Below are calculated values of the degree of spin polarisation near the Fermi level, formation energy, density of states near the Fermi level and mean nearest-neighbour distance for 6 crystals that contain lead. The method is PBE, and the program is VASP.

| crystal | degree of spin polarisation (%) | formation energy (eV/atom) | DOS within 0.2 eV of the Fermi level (states/eV per atom) | mean nearest-neighbour distance (Å) |
|---|---|---|---|---|
| LaOs3Pb2 (P6/mmm) | 3.1 | 0.6256 | 1.288 | 2.87 |
| SrMnPb2 (I4/mmm) | 15.4 | −0.0428 | 0.795 | 3.10 |
| ZnCuPb2O6 (R3) | 87.1 | −0.8513 | 0.603 | 2.08 |
| RuPbO3 (cubic perovskite) | 7.1 | −0.9315 | 0.539 | 2.16 |
| CaRu2PbO6 (I-42m) | 38.7 | −1.3748 | 0.572 | 2.10 |
| TiTaPb2O6 (P4/mmm) | 24.3 | −2.2172 | 0.312 | 2.16 |

As a tendency, the formation energy is higher in crystals whose density of states near the Fermi level is higher. This does not hold for every pair. The tendency fails for CaRu2PbO6 and RuPbO3. Of the two, CaRu2PbO6 has the higher density of states near the Fermi level, with 0.572 states/eV per atom against 0.539 states/eV per atom. But the formation energy of CaRu2PbO6 is lower: −1.3748 eV/atom against −0.9315 eV/atom.